For 10 crystals that contain tantalum, the density of states near the Fermi level, formation energy and mean nearest-neighbour distance have been calculated with PBEsol, using GPAW 26.7.0. The results are collected in the table below. The mean atomic mass is included for reference. It is obtained from the formula and does not depend on the calculations.

| crystal | DOS within 0.2 eV of the Fermi level (states/eV per atom) | formation energy (eV/atom) | mean atomic mass (u) | mean nearest-neighbour distance (Å) |
|---|---|---|---|---|
| Zr3TaC4 (Cmmm) | 0.222 | -0.92 | 63 | 2.28 |
| TaSiGe (P4/mmm) | 0.268 | -0.38 | 94 | 2.71 |
| TaWC2 (P4/mmm) | 0.386 | -0.24 | 97 | 2.20 |
| Ti2TaNb2N5 (C2/m) | 0.417 | -1.48 | 53 | 2.13 |
| TaMnC2 (Amm2) | 0.555 | 0.43 | 65 | 1.85 |
| Ta2VRu2N5 (P-6m2) | 0.637 | -0.46 | 69 | 2.10 |
| TaV2C2 (P6_3/mmc) | 0.751 | -0.41 | 61 | 2.05 |
| Ta2VW3 (Cmmm) | 0.757 | -0.05 | 161 | 2.68 |
| TiTaSnC (P3m1) | 0.795 | 0.60 | 90 | 2.32 |
| ZrTaZnIr (P4mm) | 0.809 | -0.31 | 132 | 2.73 |

Crystals with a larger mean nearest-neighbour distance tend to have a higher mean atomic mass as well, although the relation is not strict. Ti2TaNb2N5 and TaMnC2 form an exception: the larger mean nearest-neighbour distance belongs to Ti2TaNb2N5 (2.13 Å, compared with 1.85 Å), whereas its mean atomic mass (53 u) is lower than that of TaMnC2 (65 u).

A further exception is found for Zr3TaC4 and Ta2VRu2N5. The mean nearest-neighbour distance of Zr3TaC4 is larger (2.28 Å against 2.10 Å), yet its mean atomic mass is lower than that of Ta2VRu2N5 (63 u against 69 u). Although the mean nearest-neighbour distance of TaSiGe (2.71 Å) is close to that of Ta2VW3 (2.68 Å), their mean atomic masses differ markedly, at 94 u and 161 u.